Point defects in crystals that contain niobium: distance to the site's neighbours, density of states near the Fermi level and change in volume per atom

The distance to the site's neighbours, density of states near the Fermi level and change in volume per atom of 11 point defects in crystals that contain niobium were calculated with PBEsol. The program was the unnamed code. The results are in the table.

| crystal | crystal structure | defect | mean distance to neighbours (Å) | DOS within 0.4 eV of the Fermi level (states/eV per atom) | change in volume (%) |
|---|---|---|---|---|---|
| TaNb3Co8 | R3m | 12.5% Fe | 2.35 | 1.464 | 0.35 |
| Nb5Si3 | P6_3/mcm | 5% Hf | 2.68 | 0.729 | 0.60 |
| Nb5C2N3 | P-6m2 | 5% Ti | 2.22 | 0.451 | -0.42 |
| Nb4CN | P2_1/m | 12.5% Hf | 2.24 | 0.446 | 1.58 |
| Nb4N3 | I4/mmm | B-doped, cell of 35 atoms | 2.19 | 0.430 | 1.04 |
| Ti3NbCN3 | R3m | Mn-doped, cell of 32 atoms | 2.14 | 0.427 | 0.09 |
| Ta4Nb4CN3 | P3m1 | W-doped, cell of 48 atoms | 2.13 | 0.391 | -0.25 |
| ZrNbN2 | P-6m2 | S-doped, cell of 36 atoms | 2.38 | 0.381 | 2.60 |
| HfTa4Nb2C7 | R3m | 4.76% P | 2.44 | 0.315 | 2.20 |
| NbW2Mo2C5 | P3m1 | Fe-doped, cell of 40 atoms | 2.15 | 0.288 | -1.02 |
| BaNb4O6 | P4/mmm | Ca-doped, cell of 44 atoms | 2.88 | 0.270 | -0.55 |

Compare the density of states near the Fermi level with the change in volume per atom. No clear pattern appears. On average, the density of states near the Fermi level is 0.723 states/eV per atom for the crystals that contain tantalum, of which there are 3. It is 0.428 states/eV per atom for the rest. Of all the crystals, TaNb3Co8 with 12.5% Fe has the highest density of states near the Fermi level. It is 1.464 states/eV per atom. At the other end stands Ca-doped BaNb4O6, with 0.270 states/eV per atom.